Calculated band gaps for crystals of space group P6_222

Below you'll find band gaps for 8 crystals of space group P6_222. These are calculated values (LDA, run in GPAW 26.7.0). The atomic positions and cells were relaxed with r2SCAN first, and the calculations here were run on those structures. The mean atomic mass is taken from the formula, not from any of the calculations.

```json
[
  {"crystal": "SiO2", "mean atomic mass (u)": 20.0, "band gap (eV)": 5.47},
  {"crystal": "GeO2", "mean atomic mass (u)": 34.9, "band gap (eV)": 3.16},
  {"crystal": "CrSi2", "mean atomic mass (u)": 36.1, "band gap (eV)": 0.30},
  {"crystal": "NbSi2", "mean atomic mass (u)": 49.7, "band gap (eV)": 0.00},
  {"crystal": "SnO2", "mean atomic mass (u)": 50.2, "band gap (eV)": 1.92},
  {"crystal": "SiSe2", "mean atomic mass (u)": 62.0, "band gap (eV)": 0.67},
  {"crystal": "NbGe2", "mean atomic mass (u)": 79.4, "band gap (eV)": 0.00},
  {"crystal": "TaGe2", "mean atomic mass (u)": 108.7, "band gap (eV)": 0.00}
]
```

Down one group of the periodic table, SiO2 5.47 eV, GeO2 3.16 eV, SnO2 1.92 eV, the band gap drops at each step. Crystals with a larger band gap mostly have a lower mean atomic mass, though not in every case. SnO2 and CrSi2 go against it. The band gap of SnO2 is larger than that of CrSi2 (1.92 eV and 0.30 eV), but the mean atomic mass of SnO2 is higher: 50.2 u compared with 36.1 u. For the 3 crystals that contain oxygen, the mean band gap is 3.52 eV. For all the others it is 0.19 eV.